## Sheets that contain cobalt: work function, net spin moment per atom and density of states near the Fermi level

Calculations with PBEsol in VASP 6.6.1 supply the work function, net spin moment per atom and density of states near the Fermi level of the 9 sheets that contain cobalt shown below.

<table>
<tr><th>crystal</th><th>work function (eV)</th><th>net moment per atom (μB)</th><th>DOS within 0.2 eV of the Fermi level (states/eV per atom)</th></tr>
<tr><td>CoPd5Cl2</td><td>5.4</td><td>0.5</td><td>1.2</td></tr>
<tr><td>CoPd5Br2</td><td>5.0</td><td>0.5</td><td>1.2</td></tr>
<tr><td>CoPd5I2</td><td>4.3</td><td>0.5</td><td>1.2</td></tr>
<tr><td>CoI2</td><td>4.5</td><td>0.3</td><td>0.8</td></tr>
<tr><td>CoO2</td><td>7.6</td><td>0.3</td><td>0.7</td></tr>
<tr><td>CoNiO4</td><td>7.7</td><td>0.2</td><td>0.4</td></tr>
<tr><td>CoBi2Te4</td><td>4.2</td><td>0.1</td><td>0.4</td></tr>
<tr><td>CoRuCl6</td><td>6.0</td><td>0.1</td><td>0.8</td></tr>
<tr><td>NbCoSe4</td><td>4.8</td><td>0.1</td><td>0.6</td></tr>
</table>

At the upper end of the range in work function stands CoNiO4, with 7.7 eV. At the lower end stands CoBi2Te4, with 4.2 eV. Within this set of crystals, the work function shows no evident dependence on the density of states near the Fermi level.